So far, 13 crystals of space group Cm have been calculated with PBE+rVV10L in VASP, and their band gaps are listed in the table. These results rest on structures relaxed earlier with r2SCAN. Unlike the other columns, the mean atomic mass comes from the formula and not from the calculations.

```
crystal     band gap (eV)  mean atomic mass (u)
Hf2Pt2SeS7            0.6                    88
Nb2O5                 2.6                    38
Ta2O5                 3.1                    63
Zr2Hf2SeS7            0.4                    70
Ag10SbPS8             0.7                    74
SiGe7                 0.0                    67
Si3Ge4Sn              0.0                    62
ZrSi3Ge4              0.0                    58
Sc3AlIn3N7            1.3                    43
Si3Ge4Pb              0.0                    73
Si14GeSn              0.2                    37
Hf2Sn2SeS7            0.3                    75
HgCdTe2               0.0                   142
```

Close in mean atomic mass, at 63 u and 62 u, Ta2O5 and Si3Ge4Sn still lie well apart in band gap, with 3.1 eV and 0.0 eV. Across these crystals, band gap does not follow mean atomic mass in any obvious way. The 5 crystals that contain germanium have a mean band gap of 0.0 eV, and the others one of 1.1 eV.